## Crystals of space group P4/mmm: computed formation energy and mean nearest-neighbour distance

Below are the formation energy and mean nearest-neighbour distance of 6 crystals of space group P4/mmm. These were computed, not measured. We used r2SCAN as run in VASP. The mean atomic mass was not a result of the calculations. It followed from the formula.

```
crystal    formation energy (eV/atom)  mean nearest-neighbour distance (Å)  mean atomic mass (u)
GaInB2As4                       0.771                                2.490                 63.23
ZnRu2Sn                         0.009                                2.671                 96.56
AlInP2                         -0.147                                2.645                 50.94
LaPbBi2                        -0.607                                3.478                191.02
MgTiIn2O6                      -1.925                                2.021                 39.78
K2PdF4                         -2.400                                2.195                 37.23
```

A larger mean nearest-neighbour distance generally went with a higher mean atomic mass. This was a tendency, not a strict rule. An exception appeared with AlInP2. Its mean nearest-neighbour distance of 2.645 Å exceeded the 2.490 Å of GaInB2As4. Its mean atomic mass of 50.94 u was nonetheless lower than that of GaInB2As4, which was 63.23 u. The mean nearest-neighbour distance was largest for LaPbBi2 (3.478 Å) and smallest for MgTiIn2O6 (2.021 Å).